For 6 films with (110) faces, surface energy and mean nearest-neighbour distance were computed with UPET 0.3.1 at the PET-MAD-S 1.6 level and are collected below.

| crystal | crystal structure | film | surface energy (J/m²) | mean nearest-neighbour distance (Å) |
|---|---|---|---|---|
| AgCl(110) | rock salt | 11.9 Å | 0.389 | 2.6836 |
| BP(110) | zinc blende | 9.6 Å | 2.137 | 1.9300 |
| InAs(110) | zinc blende | 6.4 Å | 0.625 | 2.6306 |
| YScN2(110) | P4/mmm | 11.7 Å | 1.101 | 2.2733 |
| HgS(110) | zinc blende | 6.2 Å | 0.278 | 2.5044 |
| HfTiSi2(110) | P2_1/m | 6.0 Å | 2.257 | 2.4954 |

In general, mean nearest-neighbour distance falls as surface energy rises in this set. Compared with HgS(110), AgCl(110) has a higher surface energy (0.389 J/m² versus 0.278 J/m²) and yet a larger mean nearest-neighbour distance (2.6836 Å versus 2.5044 Å). Among all entries, AgCl(110) has the largest mean nearest-neighbour distance at 2.6836 Å, while BP(110) has the smallest at 1.9300 Å.